Using SIESTA 5.4.2 with PBEsol+D3(BJ), the formation energy and volume per atom were calculated for 11 crystals of space group P3m1. The table shows the results.

| crystal | formation energy (eV/atom) | volume per atom (Å³) |
|---|---|---|
| Zn3Hg3Te5S | -0.13 | 29.3 |
| ZnHgAsI | -0.15 | 27.9 |
| Hg3TeS2 | -0.19 | 27.6 |
| MgCdTe2 | -0.47 | 33.0 |
| Cd3TeS2 | -0.50 | 27.0 |
| Ga4TeSeS2 | -0.54 | 23.1 |
| Mg3Zn3Te5S | -0.55 | 28.4 |
| Cd2SeS | -0.57 | 25.9 |
| Cd2HgS3 | -0.57 | 24.5 |
| Zn2SeS | -0.67 | 20.7 |
| MgZnSe2 | -0.84 | 24.2 |

At the top of the range of formation energy is Zn3Hg3Te5S with -0.13 eV/atom. At the bottom is MgZnSe2 with -0.84 eV/atom. A larger volume per atom mostly goes with a higher formation energy in this table. Cd2SeS goes against this tendency. Its volume per atom is larger than that of Ga4TeSeS2 (25.9 Å³ against 23.1 Å³), yet its formation energy, -0.57 eV/atom, is lower than the -0.54 eV/atom of Ga4TeSeS2. These results say nothing about whether every crystal listed can actually be made. Some are known only on paper.